**Calculation of substitution energy, distance to the site's neighbours and change in volume per atom for silicon-doped crystals**

Below, 13 silicon-doped crystals are listed together with their substitution energy, distance to the site's neighbours and change in volume per atom, which were obtained from PET-OMAD-S calculations in UPET 0.3.1.

| crystal | crystal structure | defect | substitution energy (eV) | mean distance to neighbours (Å) | change in volume (%) |
|---|---|---|---|---|---|
| SnO2 | P4_2/mnm | Si-doped, cell of 24 atoms | −2.013 | 1.8534 | −4.66 |
| InSb | zinc blende | Si-doped, cell of 32 atoms | 0.985 | 2.5928 | −1.50 |
| GaAlN2 | P3m1 | Si-doped, cell of 36 atoms | −1.327 | 1.7820 | −1.22 |
| Ti4AlInC2 | P-6m2 | Si-doped, cell of 32 atoms | −0.484 | 2.9356 | −1.02 |
| Sb | R-3m | Si-doped, +1.5% biaxial strain in the (0001) plane, cell of 32 atoms | 0.791 | 2.9901 | −0.96 |
| TiNbAlC | P-6m2 | Si-doped, cell of 32 atoms | −0.216 | 2.9307 | −0.69 |
| LiGa2Ir | Heusler | Si-doped, cell of 32 atoms | −0.201 | 2.5438 | −0.53 |
| PdPtGe | Pm | Si-doped, cell of 27 atoms | −0.666 | 2.5618 | −0.44 |
| Al3GaInAs5 | R3m | Si-doped, cell of 40 atoms | 1.084 | 2.4206 | −0.33 |
| GaInAs2 | R3m | Si-doped, cell of 28 atoms | 0.835 | 2.4251 | −0.26 |
| AlGa4InSb6 | P3m1 | Si-doped, cell of 36 atoms | 0.780 | 2.6279 | −0.17 |
| In5As3P2 | R3m | Si-doped, cell of 30 atoms | 1.342 | 2.5683 | 0.58 |
| ZrHfAl4C5 | R3m | Si-doped, cell of 33 atoms | 1.503 | 2.5301 | 2.95 |

The lowest substitution energy was calculated for Si-doped SnO2 and the highest for Si-doped ZrHfAl4C5, with values of −2.013 eV and 1.503 eV respectively. Where the change in volume per atom is larger, the substitution energy is mostly higher too. Against the trend, a larger change in volume per atom is found for Si-doped PdPtGe than for Si-doped InSb (−0.44 % and −1.50 %), whereas the substitution energy of Si-doped PdPtGe is lower: −0.666 eV, compared with 0.985 eV. Among the crystals, 3 contain arsenic. Their mean substitution energy is 1.087 eV, against −0.085 eV for the remainder.

The energies listed are those of neutral defects, with the atoms added or removed taken from or given to the pure elements.